# Calculated volume per atom and density of crystals of space group Cc

The volume per atom and density of 15 crystals of space group Cc were obtained from PBE calculations run in VASP, and the results are tabulated here. Unlike the other columns, the mean atomic mass followed directly from the chemical formula.

```
crystal        volume per atom (Å³)  mean atomic mass (u)  density (g/cm³)
Sr2Hf2Pb2Bi                    30.8                   165              8.9
PdPt3Si2Ge2                    16.1                   112             11.5
Zn2CdSe3                       25.5                    80              5.2
Al2GaInSb2As2                  28.1                    79              4.7
SiGe3                          20.9                    61              4.9
Ga2PbO4                        15.9                    59              6.1
Ga3AsP2                        21.8                    58              4.4
TaSbO5                         12.2                    55              7.4
GeSnO4                         22.7                    43              3.1
HfSi2N4                        10.9                    42              6.3
Si3Ge3N8                       11.7                    30              4.2
ZrSi2N4                        11.0                    29              4.4
SiGeN2O                        13.2                    29              3.7
AsPO5                          15.1                    27              2.9
TiSi2N4                        10.6                    23              3.6
```

The highest density in the table, 11.5 g/cm³, was found for PdPt3Si2Ge2. The lowest, 2.9 g/cm³, was found for AsPO5. Crystals with a higher mean atomic mass mostly had a higher density as well. One counterexample was Al2GaInSb2As2, whose mean atomic mass of 79 u was higher than that of TaSbO5, at 55 u. Its density, 4.7 g/cm³, was nevertheless lower than the 7.4 g/cm³ found for TaSbO5. Al2GaInSb2As2 was less dense than TaSbO5 despite its heavier atoms. Its volume per atom of 28.1 Å³, against 12.2 Å³ for TaSbO5, accounted for this.